Results for crystals that contain barium: band gaps

With FLEUR, the band gaps were computed at the WC level for 12 crystals that contain barium, which are collected in the following table. The geometries are those obtained from an earlier relaxation with PBEsol. No calculation is required for the mean atomic mass, which is fixed by the formula.

| crystal | structure | mean atomic mass (u) | band gap (eV) |
|---|---|---|---|
| BaRh2 | cubic Laves | 114.4 | 0.00 |
| BaCuSb | P6_3/mmc | 107.5 | 0.00 |
| Ba2HfTe4 | I4/mmm | 137.7 | 0.00 |
| BaCd2Sb2 | P-3m1 | 121.1 | 0.00 |
| BaCd2As2 | P-3m1 | 102.4 | 0.25 |
| BaCd2P2 | P-3m1 | 84.8 | 0.75 |
| BaTi2SnO6 | Fm-3m | 44.8 | 1.43 |
| Ba2BiSbO6 | C2/m | 70.1 | 1.76 |
| BaSe | rock salt | 108.2 | 1.84 |
| BaCaTi2O6 | Fm-3m | 36.9 | 1.84 |
| Ba3SeS2 | P-3m1 | 92.5 | 1.91 |
| BaCa3O4 | C2/m | 40.2 | 2.97 |

In general, a higher mean atomic mass goes with a smaller band gap in this table, although the relation does not hold for every pair. Against this tendency, the band gap of BaSe (1.84 eV) is larger than that of BaCd2P2 (0.75 eV), even though the mean atomic mass of BaSe (108.2 u) is higher than that of BaCd2P2 (84.8 u).

A mean band gap of 2.00 eV is obtained for the 4 crystals that contain oxygen, compared with 0.59 eV for the others. When one element is exchanged for the next heavier member of its group, as in BaCd2P2 0.75 eV, BaCd2As2 0.25 eV, BaCd2Sb2 0.00 eV, the band gap drops each time.

Calculations of this kind do not show whether all of these crystals can be made. Some of them exist only on paper.